# Crystals that contain ruthenium and their Fermi velocity and mean nearest-neighbour distance

This update covers 10 crystals that contain ruthenium, with the Fermi velocity and mean nearest-neighbour distance of each calculated with RPBE in SIESTA.

| crystal | structure | mean Fermi velocity (×10⁵ m/s) | mean nearest-neighbour distance (Å) |
|---|---|---|---|
| CuPtIrRu | P4mm | 4.5 | 2.680 |
| RuMo | R-3m | 5.4 | 2.772 |
| TaCoIrRu | Pmmm | 3.7 | 2.708 |
| TiRu | CsCl type | 6.4 | 2.690 |
| NbIrRu2 | Heusler | 2.2 | 2.720 |
| TiTaPtRu | Pmmm | 4.1 | 2.763 |
| AlCuIrRu | P4mm | 2.5 | 2.578 |
| TiCuRuW | P4mm | 3.1 | 2.633 |
| NbCoIrRu | Pmmm | 3.9 | 2.706 |
| CoIrRuW | Pmmm | 4.3 | 2.675 |

We see no clear relation between the mean nearest-neighbour distance and the Fermi velocity in this table. Splitting the table, we find a mean Fermi velocity of 3.5 ×10⁵ m/s for the 6 crystals that contain iridium and 4.8 ×10⁵ m/s for the others. Of the crystals in the table, TiRu has the highest Fermi velocity, at 6.4 ×10⁵ m/s, and NbIrRu2 the lowest, at 2.2 ×10⁵ m/s.